The table lists the minimum direct gaps of 16 crystals that contain oxygen, calculated with mBJ in VASP. Atomic positions and cell parameters were taken from earlier relaxations with r2SCAN. The mean atomic mass is not a calculated result but follows directly from the chemical formula.

| crystal | minimum direct gap (eV) | mean atomic mass (u) |
|---|---|---|
| Sc2Si2O7 (Fd-3m) | 5.0 | 23.5 |
| NaNbO3 (R-3) | 4.9 | 32.8 |
| BaTiAl2O6 (R32) | 2.2 | 33.5 |
| Ca2HgB2O6 (R-3m) | 3.2 | 36.2 |
| TiAl2PbO6 (I-42m) | 1.4 | 40.5 |
| Y2Zr2O7 (Fd-3m) | 4.2 | 42.9 |
| Zr3SnO8 (C2/m) | 3.9 | 43.4 |
| Ag2SO4 (Fddd) | 3.6 | 44.5 |
| Sc2Cd3SnO8 (Cm) | 2.7 | 48.1 |
| Ba2ScNbO6 (P4/mmm) | 1.6 | 50.9 |
| LuHO2 (Pmn2_1) | 6.6 | 52.0 |
| YTaO4 (C2/c) | 5.4 | 55.6 |
| Sr2SnPbO6 (I4/m) | 1.9 | 59.7 |
| Hf3SnO8 (P-43m) | 5.7 | 65.2 |
| YNbPb2O6 (P4/mmm) | 1.9 | 69.2 |
| HfPbO3 (I4/m) | 3.5 | 86.7 |

- The minimum direct gap and the mean atomic mass show no systematic relation here.
- Among the listed crystals, the minimum direct gap is largest for LuHO2 (6.6 eV) and smallest for TiAl2PbO6 (1.4 eV).
- For the 4 crystals that contain lead, the mean minimum direct gap is 2.2 eV. For the remaining crystals it is 4.1 eV.